### Volume per atom, density and formation energy of crystals that contain boron from calculation

We calculate the volume per atom, density and formation energy of 14 crystals that contain boron with PET-MAD-S 1.6, using UPET 0.3.1, and collect the results in the table below. Unlike the other columns, the mean atomic mass comes from the chemical formula, not from a calculation.

```
crystal           mean atomic mass (u)  volume per atom (Å³)  density (g/cm³)  formation energy (eV/atom)
AlBN2 (P3m1)                     16.45                 8.206             3.33                     −1.1122
AlB3PN3 (Cm)                     16.55                 9.851             2.79                     −0.7492
ScB3N4 (P3m1)                    16.68                 7.759             3.57                     −0.8599
AlBPN (R3m)                      20.69                11.454             3.00                     −0.4585
AlBPN (P3m1)                     20.69                11.485             2.99                     −0.6304
AlGaB2N4 (P3m1)                  21.79                 8.395             4.31                     −0.8514
Al2GaBN4 (P3m1)                  23.82                 9.551             4.14                     −1.0671
Al3B5As4N4 (Cm)                  30.67                13.511             3.77                     −0.2883
Ge2BC2 (I4/mmm)                  36.02                12.142             4.93                      0.9950
ZrNb3B8 (P6/mmm)                 38.04                 9.536             6.62                     −0.8597
Ga2B3Sb2N3 (Cm)                  45.74                13.675             5.55                      0.0170
B3SbAs2 (Cc)                     50.67                15.062             5.59                      0.0628
Ga2BSbP2 (P1)                    55.66                19.051             4.85                     −0.1815
B4Sb3As (P-4m2)                  60.43                16.919             5.93                      0.2354
```

Sort the table by density, and the mean atomic mass mostly increases along with it. Compare ZrNb3B8 and Ga2BSbP2: the density is 6.62 g/cm³ for ZrNb3B8 and 4.85 g/cm³ for Ga2BSbP2, while the mean atomic mass is 38.04 u and 55.66 u. So ZrNb3B8 has the higher density but a lower mean atomic mass. The volume per atom decides the comparison here. It reaches 19.051 Å³ in Ga2BSbP2 but only 9.536 Å³ in ZrNb3B8, so Ga2BSbP2 ends up less dense even with its heavier atoms. You find a further exception in AlBN2 and AlBPN (P3m1). Although AlBN2 has the higher density, 3.33 g/cm³ compared with 2.99 g/cm³ for AlBPN (P3m1), its mean atomic mass of 16.45 u is lower than the 20.69 u of AlBPN (P3m1). Why is AlBPN (P3m1) less dense than AlBN2 when its atoms weigh more? Its atoms occupy 11.485 Å³ each, while those of AlBN2 occupy 8.206 Å³, and this more than makes up for the extra mass.